**Calculated electron affinity, minimum direct gap and ionisation energy of films that contain oxygen**

Table entries give the electron affinity, minimum direct gap and ionisation energy for 12 films that contain oxygen. These values come from PBE calculations carried out in VASP 6.6.1.

| crystal | crystal structure | film | electron affinity (eV) | minimum direct gap (eV) | ionisation energy (eV) |
|---|---|---|---|---|---|
| BaMgAg2O4(001) | – | 9 Å, Mg at the surface | 4.54 | 0.553 | 5.09 |
| Al2CuAgO4(11-20) | P-6m2 | 7.3 Å | 3.62 | 1.026 | 4.64 |
| TaAlN2O(010) | Cc | 6.1 Å | 3.74 | 1.267 | 4.99 |
| CsNa2BO3(100) | – | 9 Å, O at the surface | 2.31 | 1.742 | 3.96 |
| GeO2(100) | rutile | 8.9 Å | 6.39 | 1.946 | 8.34 |
| ZnSiO3(100) | C2/m | 5.0 Å | 4.49 | 2.014 | 6.51 |
| Cd2As2O7(110) | C2/m | 11.1 Å | 5.43 | 2.043 | 7.30 |
| CdSO4(100) | Pmn2_1 | 13.1 Å | 4.85 | 3.063 | 7.61 |
| MgNb2O6(100) | P-42_1m | 9.5 Å | 4.64 | 3.112 | 7.74 |
| Y2Al2SO5(11-20) | – | 11 Å, S at the surface | 4.13 | 3.345 | 7.38 |
| HfO2(100) | C2/m | 12.6 Å | 2.16 | 3.660 | 5.65 |
| BaCO3(11-20) | R3m | 5.4 Å | 1.31 | 3.996 | 5.25 |

The ionisation energy and the electron affinity tend to increase together. The tendency does not hold for HfO2(100) and TaAlN2O(010): HfO2(100) has the higher ionisation energy, 5.65 eV against 4.99 eV, but a smaller electron affinity, 2.16 eV against 3.74 eV.